Computed lattice parameter a and elastic constant C12 of selected crystals with the rock-salt structure

For each of 17 crystals with the rock-salt structure, the table records the lattice parameter a and elastic constant C12 as calculated with PET-MAD-S 1.6 in UPET 0.3.1.

```
crystal  a (Å)  C12 (GPa)
NiO       4.11      195.6
TiN       4.24      103.4
InN       4.65      137.9
ScC       4.68       82.1
NbP       5.08       64.1
LaO       5.15       53.2
SnP       5.55       33.1
CdSe      5.68       39.7
InSe      5.87       34.5
LaS       5.89       39.9
CaSe      5.94       20.3
LaSe      6.10       27.9
SnSb      6.12       19.9
YSb       6.20       17.0
LaTe      6.45       17.8
LaSb      6.55       12.2
TlI       7.04        3.9
```

The lattice parameter a and the elastic constant C12 broadly move in opposite directions: where the former is larger, the latter is usually lower. The tendency does not hold for LaS and SnP. With a lattice parameter a of 5.89 Å, LaS exceeds SnP (5.55 Å), while its elastic constant C12 of 39.9 GPa is higher than the 33.1 GPa of SnP.